I ran LDA calculations in SIESTA for 8 crystals that contain nitrogen, and the table below gives the mean nearest-neighbour distance and density that came out of them. Keep in mind that LDA tends to give slightly smaller volumes than measured, so the densities are slightly too high.

```
crystal    structure  mean nearest-neighbour distance (Å)  density (g/cm³)
TiAlN2         I-42d                               1.9078              3.9
Nb7MoN8         P2/m                               2.1543              8.6
ScAl3N4           Cm                               1.8972              3.4
MgSiN2           R3m                               1.7768              3.1
YAl2N3          Immm                               2.0565              4.9
Hf2CN          P-6m2                               2.2380             13.7
Ga4As3N        I-42m                               2.1594              5.7
Ta3NbV2N6         P3                               2.0105             10.9
```

The mean nearest-neighbour distance follows the density fairly well, in the sense that crystals whose density is higher mostly have a larger mean nearest-neighbour distance too. Not every pair fits, though. Ta3NbV2N6 has a density of 10.9 g/cm³ and Ga4As3N one of 5.7 g/cm³, so Ta3NbV2N6 is the one with the higher density, and still its mean nearest-neighbour distance of 2.0105 Å is smaller than the 2.1594 Å of Ga4As3N.